## Results: volume per atom and elastic constant C44 for crystals that contain silver

For 8 crystals that contain silver I calculated the volume per atom and elastic constant C44 with EAM, using LAMMPS 22 Jul 2025. The results are in the table.

```json
[
  {"crystal": "TiAg (CsCl type)", "volume per atom (Å³)": 17.873, "C44 (GPa)": 71},
  {"crystal": "TiCu4Ag (F-43m)", "volume per atom (Å³)": 13.861, "C44 (GPa)": 59},
  {"crystal": "MgAg (CsCl type)", "volume per atom (Å³)": 19.669, "C44 (GPa)": 51},
  {"crystal": "AlNiCuAg (F-43m)", "volume per atom (Å³)": 14.326, "C44 (GPa)": 45},
  {"crystal": "Ti7Al4Ag3 (P4mm)", "volume per atom (Å³)": 17.534, "C44 (GPa)": 33},
  {"crystal": "CoCu2Ag2 (R3m)", "volume per atom (Å³)": 14.190, "C44 (GPa)": 33},
  {"crystal": "Al3Ag (I4/mmm)", "volume per atom (Å³)": 16.715, "C44 (GPa)": 32},
  {"crystal": "CuAg (WC type)", "volume per atom (Å³)": 14.921, "C44 (GPa)": 30}
]
```

- There is no clear tendency linking volume per atom and elastic constant C44 among these entries.
- The volume per atom ranges from 13.861 Å³ for TiCu4Ag to 19.669 Å³ for MgAg.
- Averaged over the 4 crystals that contain copper, the volume per atom is 14.325 Å³. For the rest it is 17.948 Å³.